# A comparison of outward shift of the neighbours and density of states near the Fermi level across point defects in crystals that contain gold

The table below collects the outward shift of the neighbours and density of states near the Fermi level of 13 point defects in crystals that contain gold, all of which were calculated with PBE in Quantum ESPRESSO.

\begin{tabular}{lrrrr}
\hline
crystal & crystal structure & defect & mean outward shift of neighbours (Å) & DOS within 0.4 eV of the Fermi level (states/eV per atom) \\
\hline
ScAuGe & P6\_3mc & Au vacancy, cell of 35 atoms & -0.163 & 0.2 \\
Au & bcc & Au vacancy, cell of 31 atoms & -0.099 & 0.3 \\
ZnAu & CsCl type & Au vacancy, cell of 31 atoms & -0.085 & 0.3 \\
Au2Pd & I4/mmm & Au vacancy, cell of 26 atoms & -0.039 & 0.5 \\
Li2AuGe & F-43m & Au-on-Li antisite (next to 4 Ge and 4 Li), cell of 32 atoms & -0.012 & 0.2 \\
TiAu & P4/nmm & Ti-on-Au antisite, cell of 32 atoms & -0.011 & 0.8 \\
LaAl3Au & I4mm & La vacancy, cell of 24 atoms & -0.008 & 0.4 \\
LaAu2 & Imma & La vacancy, cell of 23 atoms & 0.008 & 0.7 \\
ScAu3 & P6\_3/mmc & Au-on-Sc antisite, cell of 24 atoms & 0.019 & 0.5 \\
LiZn2Au & Heusler & Au-on-Zn antisite, cell of 32 atoms & 0.043 & 0.3 \\
MgAu & CsCl type & Mg-on-Au antisite, cell of 32 atoms & 0.113 & 0.3 \\
Sr2AgAuP2 & P-6m2 & P-on-Au antisite, cell of 24 atoms & 0.121 & 0.2 \\
SrAuSi3 & I4mm & Si vacancy (5-fold site), cell of 24 atoms & 0.167 & 0.3 \\
\hline
\end{tabular}

No clear relation between the outward shift of the neighbours and the density of states near the Fermi level emerges from these results. Within this set, the Si vacancy in SrAuSi3 has the largest outward shift of the neighbours, at 0.167 Å, whereas the Au vacancy in ScAuGe has the smallest outward shift of the neighbours, at -0.163 Å.